This table lists the lattice parameters a of 16 crystals of space group F-43m that contain sulfur, which I calculated with PBE in VASP. The mean atomic mass is not a result of the calculations. It follows directly from each formula.

\begin{tabular}{lrr}
\hline
crystal & mean atomic mass (u) & a (Å) \\
\hline
SiS5 & 31 & 8.747 \\
GaS5 & 38 & 7.655 \\
MgSeS4 & 39 & 7.618 \\
Li5BiS & 39 & 9.230 \\
CdS5 & 45 & 7.754 \\
Zn3CuS4 & 48 & 10.164 \\
TiSnS4 & 49 & 7.564 \\
TiTeS4 & 51 & 7.570 \\
In2SiS5 & 52 & 10.476 \\
InAsS4 & 53 & 7.785 \\
CdSeS4 & 53 & 7.874 \\
BeCd3S4 & 59 & 10.348 \\
HfS4 & 61 & 7.377 \\
Ge5S & 66 & 7.820 \\
BiSbS4 & 76 & 7.798 \\
PbTeS4 & 77 & 7.902 \\
\hline
\end{tabular}

Of all the crystals here, In2SiS5 has the largest lattice parameter a (10.476 Å) and HfS4 the smallest lattice parameter a (7.377 Å). Knowing the mean atomic mass of a crystal in this table tells little about its lattice parameter a. With mean atomic mass values of 52 u and 53 u, In2SiS5 and InAsS4 are almost alike in this respect. Their lattice parameter a values, 10.476 Å and 7.785 Å, are not.